A comparison of lattice parameter a and bulk modulus across crystals of the Cu3Au type

The table below collects the lattice parameter a and bulk modulus of 12 crystals of the Cu3Au type, all of which were calculated with PBEsol in Quantum ESPRESSO 7.5.

```
crystal   a (Å)  bulk modulus (GPa)
TaCu3    3.7561              183.95
AuSn3    4.5526               71.88
ZrPt3    3.9924              253.05
La3Pb    4.9834               46.08
GaAu3    4.0570              150.16
LiLa3    5.0062               27.77
TaRu3    3.8527              306.14
Al3Pb    4.3558               56.92
ZrCd3    4.3446               90.88
Rh3Ru    3.7774              309.80
LiAu3    3.9829              130.67
CuIr3    3.7858              320.62
```

Looking across the table, the lattice parameter a is mostly smaller where the bulk modulus is higher, even if this does not hold for every pair of crystals. The comparison between TaRu3 and TaCu3 does not fit this picture. The bulk modulus of TaRu3 is 306.14 GPa, higher than the 183.95 GPa of TaCu3, but the lattice parameter a of TaRu3 is larger, at 3.8527 Å compared with 3.7561 Å. Of all the crystals listed, CuIr3 shows the highest bulk modulus (320.62 GPa), while the lowest bulk modulus belongs to LiLa3 (27.77 GPa).